The values of elastic constant C12 and Young's modulus shown here for 18 crystals of space group R3m that contain arsenic were obtained from calculations with PBEsol, run in VASP 6.6.1.

\begin{tabular}{lrr}
\hline
crystal & C12 (GPa) & Young's modulus (GPa) \\
\hline
Ga4AsP3 & 47 & 126 \\
MnNiAs2O6 & 97 & 126 \\
Al3Ga2Sb4As & 35 & 79 \\
GaInBiAs & 34 & 57 \\
Al3Ga2SbAs4 & 40 & 94 \\
In4SbAs2P & 39 & 63 \\
AlBAs2 & 43 & 146 \\
Ga4In3As7 & 39 & 84 \\
In4AsP3 & 43 & 80 \\
Al4As3P & 49 & 104 \\
Ga3In2As2P3 & 42 & 97 \\
AlInAs2 & 42 & 82 \\
AlIn4As2P3 & 44 & 81 \\
Al4InAs3P2 & 47 & 98 \\
AlB4As2P3 & 45 & 219 \\
AlHgAsSe & 40 & 67 \\
GaCdAsSe & 38 & 70 \\
BaAsH & 21 & 45 \\
\hline
\end{tabular}

Of all the entries, AlB4As2P3 reaches the highest Young's modulus and BaAsH the lowest, with 219 GPa and 45 GPa respectively. On the whole, elastic constant C12 and Young's modulus rise together in this table: where the elastic constant C12 is higher, the Young's modulus is mostly higher too. A departure from this pattern is seen for In4AsP3 and Al3Ga2SbAs4. Their elastic constants C12 are 43 GPa and 40 GPa, so In4AsP3 has the higher elastic constant C12, but the Young's moduli are 80 GPa and 94 GPa, so the Young's modulus of In4AsP3 is lower. The same kind of deviation appears for Al4InAs3P2 and AlBAs2. With 47 GPa, Al4InAs3P2 has the higher elastic constant C12 of the two (against 43 GPa for AlBAs2), and yet its Young's modulus of 98 GPa is lower than the value of 146 GPa for AlBAs2.